Below are calculated band gaps for 9 crystals that contain sulfur. The calculations used mBJ and ran in VASP. The crystal structures were relaxed beforehand with a different method, r2SCAN+rVV10. The mean atomic mass is simply worked out from the chemical formula, not from the calculations.

```
crystal  structure  band gap (eV)  mean atomic mass (u)
MgS           Cmcm          4.242                  28.2
CS2         rutile          3.499                  25.4
NiPS3         C2/m          2.213                  37.2
ZnS           Cmcm          1.757                  48.7
PbS           Cmcm          1.632                 119.6
CrSiS3         R-3          1.469                  35.3
Ge4Se3S         Pm          1.287                  69.9
PbS      rock salt          1.107                 119.6
Sn8TeS7         Cm          0.908                  81.4
```

MgS has the largest band gap in the table, at 4.242 eV. Sn8TeS7 has the smallest, at 0.908 eV. Crystals with a larger band gap mostly have a lower mean atomic mass. The rule is not strict, though. ZnS and CrSiS3 go against the trend. The band gap is 1.757 eV for ZnS and 1.469 eV for CrSiS3. But the mean atomic mass is 48.7 u for ZnS and 35.3 u for CrSiS3, so it is higher for ZnS.